Calculated electron affinity and ionisation energy: single layers

The table below lists the electron affinity and ionisation energy of 10 single layers, calculated with PBEsol in GPAW 26.7.0 with local orbitals. The crystal structures were relaxed beforehand with PBE, a different method from the one used for these calculations.

| crystal | electron affinity (eV) | ionisation energy (eV) |
|---|---|---|
| Ga3Se2S | 3.853 | 5.76 |
| SnPbCl4 | 4.173 | 6.56 |
| GaInS2 | 4.413 | 6.21 |
| NbMoS4 | 5.952 | 6.02 |
| Nb2WMoS8 | 5.921 | 5.97 |
| Hf2Sn2TeSe4S3 | 5.701 | 5.79 |
| In3Se2S | 4.477 | 5.89 |
| VTeSe | 5.110 | 5.28 |
| Zr2Sn2TeSe4S3 | 5.658 | 5.80 |
| Al3Se2S | 3.831 | 5.74 |

Of all crystals in the table, NbMoS4 has the largest electron affinity (5.952 eV), and Al3Se2S has the smallest electron affinity (3.831 eV). No clear connection between the electron affinity and the ionisation energy can be seen in this table. If you split the table into the 3 crystals that contain tellurium and the rest, the mean electron affinity is 5.490 eV for the first group and 4.660 eV for the second.